Crystals of space group I4/mmm: calculated density of states near the Fermi level and maximum zone-centre phonon frequency without LO shift

We calculated the density of states near the Fermi level and maximum zone-centre phonon frequency without LO shift for 7 crystals of space group I4/mmm and collected the results in the table below. The method was LDA, and the program was VASP 6.6.1. Note for beginners: the mean atomic mass was obtained from the chemical formula alone, not from the calculations.

```json
[
  {"crystal": "TaW2", "DOS within 0.2 eV of the Fermi level (states/eV per atom)": 0.360, "mean atomic mass (u)": 183, "max. phonon at Γ, no LO shift (cm⁻¹)": 211.8},
  {"crystal": "Hf2Ag", "DOS within 0.2 eV of the Fermi level (states/eV per atom)": 0.422, "mean atomic mass (u)": 155, "max. phonon at Γ, no LO shift (cm⁻¹)": 163.1},
  {"crystal": "Zr2Au", "DOS within 0.2 eV of the Fermi level (states/eV per atom)": 0.539, "mean atomic mass (u)": 126, "max. phonon at Γ, no LO shift (cm⁻¹)": 214.6},
  {"crystal": "CsRe2P2", "DOS within 0.2 eV of the Fermi level (states/eV per atom)": 0.719, "mean atomic mass (u)": 113, "max. phonon at Γ, no LO shift (cm⁻¹)": 406.0},
  {"crystal": "BaAl4", "DOS within 0.2 eV of the Fermi level (states/eV per atom)": 0.272, "mean atomic mass (u)": 49, "max. phonon at Γ, no LO shift (cm⁻¹)": 343.5},
  {"crystal": "ZrTi4N5", "DOS within 0.2 eV of the Fermi level (states/eV per atom)": 0.399, "mean atomic mass (u)": 35, "max. phonon at Γ, no LO shift (cm⁻¹)": 669.4},
  {"crystal": "CaAl2", "DOS within 0.2 eV of the Fermi level (states/eV per atom)": 0.458, "mean atomic mass (u)": 31, "max. phonon at Γ, no LO shift (cm⁻¹)": 273.1}
]
```

Looking down the maximum zone-centre phonon frequency without LO shift column, we found the largest value for ZrTi4N5 (669.4 cm⁻¹) and the smallest for Hf2Ag (163.1 cm⁻¹). The mean atomic mass and the maximum zone-centre phonon frequency without LO shift tended to move in opposite directions. Crystals whose mean atomic mass was higher mostly had a maximum zone-centre phonon frequency without LO shift that was lower. The trend breaks for CsRe2P2 and CaAl2. Although the mean atomic mass of CsRe2P2 is higher (113 u, compared with 31 u for CaAl2), the maximum zone-centre phonon frequency without LO shift of CsRe2P2 is higher (406.0 cm⁻¹, compared with 273.1 cm⁻¹).